Results for films that contain phosphorus: surface energy and mean nearest-neighbour distance

Listed below are 15 films that contain phosphorus together with their surface energy and mean nearest-neighbour distance, as calculated with PBEsol using VASP 6.6.1.

| crystal | crystal structure | film | surface energy (J/m²) | mean nearest-neighbour distance (Å) |
|---|---|---|---|---|
| GaIn4Sb2P3(11-20) | R3m | 4.3 Å | 0.384 | 2.5010 |
| TaP4(001) | C2/c | 5.5 Å | 0.893 | 2.2577 |
| Al2AsP(11-20) | P3m1 | 9.8 Å | 0.799 | 2.3664 |
| InBAsP(100) | Pmn2_1 | 5.5 Å | 0.764 | 2.1143 |
| PtP2(001) | Pa-3 | 11.4 Å | 1.692 | 2.2353 |
| GaAlP2(001) | Pmmn | 7.2 Å | 0.635 | 2.4349 |
| Ga5As3P2(100) | Imm2 | 5.9 Å | 0.810 | 2.3765 |
| Ga2InAs2P(100) | Imm2 | 6.1 Å | 0.708 | 2.4409 |
| AgP2(001) | P2_1/c | 10.7 Å | 1.108 | 2.2562 |
| WP(10-10) | wurtzite | 10.4 Å | -0.124 | 2.3750 |
| Ga3AsP2(100) | Cmc2_1 | 11.6 Å | 0.758 | 2.3429 |
| Ga5SbAs2P2(100) | I-4m2 | 8.0 Å | 0.687 | 2.4084 |
| Al2GaAs2P(100) | Imm2 | 5.9 Å | 0.872 | 2.3990 |
| In3As2P(100) | I-4m2 | 6.4 Å | 0.625 | 2.5875 |
| Cd2P3I(001) | C2/c | 14.7 Å | 0.739 | 2.4596 |

With 1.692 J/m², the surface energy of PtP2(001) is the highest in the table. That of WP(10-10), -0.124 J/m², is the lowest. For most pairs of crystals, the one with the higher surface energy has the smaller mean nearest-neighbour distance. The comparison of Cd2P3I(001) with WP(10-10) departs from the trend: the surface energy is 0.739 J/m² for Cd2P3I(001) and -0.124 J/m² for WP(10-10), but the mean nearest-neighbour distance is 2.4596 Å and 2.3750 Å, so Cd2P3I(001) has the larger value. Another counterexample is given by Al2GaAs2P(100) and Ga3AsP2(100). With 0.872 J/m², the surface energy of Al2GaAs2P(100) is higher than the 0.758 J/m² of Ga3AsP2(100), whereas the mean nearest-neighbour distance of Al2GaAs2P(100), 2.3990 Å, is larger than that of Ga3AsP2(100), 2.3429 Å.